The following table reports calculated minimum direct gaps for 13 crystals of space group R3m that contain nitrogen, obtained with PBEsol in VASP. The geometries underlying these results were relaxed with PBE in a preceding step. Unlike the other columns, the mean atomic mass does not result from the calculations and is obtained from the formula alone.

| crystal | minimum direct gap (eV) | mean atomic mass (u) |
|---|---|---|
| TiGe2N4 | 1.33 | 35.59 |
| ZrGe2N4 | 0.75 | 41.79 |
| B2PN | 1.28 | 16.65 |
| Ge2SnN4 | 0.73 | 45.71 |
| ScGa2InN4 | 1.51 | 44.41 |
| Lu2ScInN4 | 1.64 | 70.72 |
| YAlN2 | 2.35 | 35.98 |
| YSc2GaN4 | 1.43 | 38.07 |
| Y2ScInN4 | 1.46 | 49.20 |
| Ge2SiN4 | 1.80 | 32.77 |
| YSc2AlN4 | 1.28 | 32.73 |
| YSc2InN4 | 1.50 | 43.71 |
| ScAl2InN4 | 2.36 | 33.72 |

Values of the minimum direct gap span the interval between 0.73 eV, found for Ge2SnN4, and 2.36 eV, found for ScAl2InN4. Across the crystals listed, the minimum direct gap gives no reliable indication of the mean atomic mass. The minimum direct gap grows steadily along YSc2AlN4 1.28 eV, YSc2GaN4 1.43 eV, YSc2InN4 1.50 eV, a series in which one element descends through its group while the rest of the composition is unchanged. Averaged over the 3 crystals that contain aluminium, the minimum direct gap is 2.00 eV, against 1.34 eV for the others.